### The calculated maximum shift of a host atom and defect formation energy of a set of point defects in crystals that contain sulfur

Using PET-OMat-S in UPET 0.3.1, we calculated the maximum shift of a host atom and defect formation energy of 14 point defects in crystals that contain sulfur, and the results are collected in the table below.

| crystal | crystal structure | defect | max. shift of a host atom (Å) | defect formation energy (eV) |
|---|---|---|---|---|
| PbS | I4/mmm | Pb vacancy, +2.25% biaxial strain in the (001) plane, cell of 31 atoms | 0.151 | 2.263 |
| Sn2Pb3Se2S3 | R3m | Sn-on-Se antisite (site 1 of 2), cell of 30 atoms | 0.093 | 2.245 |
| Y2CS | R-3m | C vacancy, cell of 27 atoms | 0.144 | 0.772 |
| SnSeS | Imma | Sn-on-Se antisite, cell of 24 atoms | 0.543 | 0.951 |
| ZnCdSeS | Pmm2 | Cd interstitial, cell of 33 atoms | 0.262 | 2.594 |
| Cd3HgSeS3 | P3m1 | Se interstitial, cell of 33 atoms | 1.281 | 1.396 |
| Mg2SeS | R-3m | Mg interstitial, cell of 29 atoms | 0.920 | 3.937 |
| Cu3AsS4 | P-43m | Cu vacancy, cell of 31 atoms | 0.115 | 0.725 |
| Pb2SeS | R-3m | Li interstitial, cell of 29 atoms | 0.308 | −0.607 |
| ZnCd2Hg3Te3S3 | Cm | Ar interstitial, cell of 37 atoms | 1.167 | 1.719 |
| CrCuS2 | R3m | Cu-on-S antisite (4-fold site), cell of 28 atoms | 0.202 | 3.831 |
| Pb4Te2SeS | Pmm2 | Pb vacancy (site 3 of 4), cell of 31 atoms | 0.178 | 1.764 |
| Pb2TeS | R-3m | S-on-Te antisite, cell of 28 atoms | 0.245 | −0.179 |
| Zn2SeS | P3m1 | S vacancy (site 2 of 3), cell of 35 atoms | 0.697 | 3.492 |

Plotting the maximum shift of a host atom against the defect formation energy for these crystals would give a scatter with no clear trend. Each defect carries no charge, and its energy assumes that atoms are exchanged with the pure elements.